For 16 point defects in crystals that contain nitrogen, the density of states near the Fermi level, change in volume per atom and distance to the site's neighbours were calculated at the PBE level in VASP. The results are tabulated below.

| crystal | crystal structure | defect | DOS within 0.4 eV of the Fermi level (states/eV per atom) | change in volume (%) | mean distance to neighbours (Å) |
|---|---|---|---|---|---|
| Ti4VCN4 | R3m | 8.33% O | 0.49 | 0.795 | 2.24 |
| Cs3Y3N2 | P-62m | S-doped, cell of 24 atoms | 1.05 | 0.217 | 2.79 |
| HfTi4N5 | C2/m | C-doped, cell of 30 atoms | 0.40 | 0.384 | 2.17 |
| Hf2TiN3 | P2/m | C-doped, cell of 24 atoms | 0.34 | 0.662 | 2.17 |
| InN | rock salt | O-doped, cell of 32 atoms | 0.05 | 1.204 | 2.41 |
| TaWMoN3 | P3m1 | Cl-doped, cell of 24 atoms | 0.35 | 5.406 | 2.44 |
| Nb3W2C2N3 | P3m1 | 12.5% B | 0.20 | 0.389 | 2.24 |
| NbWCN | P3m1 | 16.7% Ti | 0.42 | −0.605 | 2.24 |
| NbN | Amm2 | 6.25% Ta, −1.2% biaxial strain in the (10-10) plane | 0.13 | −0.011 | 2.21 |
| Ta2NbN3 | P-62c | 25% V | 0.17 | −2.918 | 2.13 |
| LaNiBN | P4/nmm | Zn-doped, cell of 32 atoms | 0.45 | 1.226 | 2.24 |
| Ti2CN | I4_1/amd | O-doped, cell of 32 atoms | 0.32 | 0.277 | 2.21 |
| WMoN2 | P-6m2 | 12.5% O, +1% biaxial strain in the (0001) plane | 0.46 | 2.585 | 2.35 |
| HfTa2Nb4N7 | C2/m | Pb-doped, cell of 42 atoms | 0.33 | 2.962 | 2.42 |
| ZrWN2 | P-6 | 11.1% Bi | 0.17 | 1.200 | 2.33 |
| TiMo3CN3 | P3m1 | 16.7% W | 0.50 | 0.358 | 2.13 |

Across these crystals, the distance to the site's neighbours gave no useful indication of the density of states near the Fermi level. The density of states near the Fermi level was highest for S-doped Cs3Y3N2 (1.05 states/eV per atom) and lowest for O-doped InN (0.05 states/eV per atom).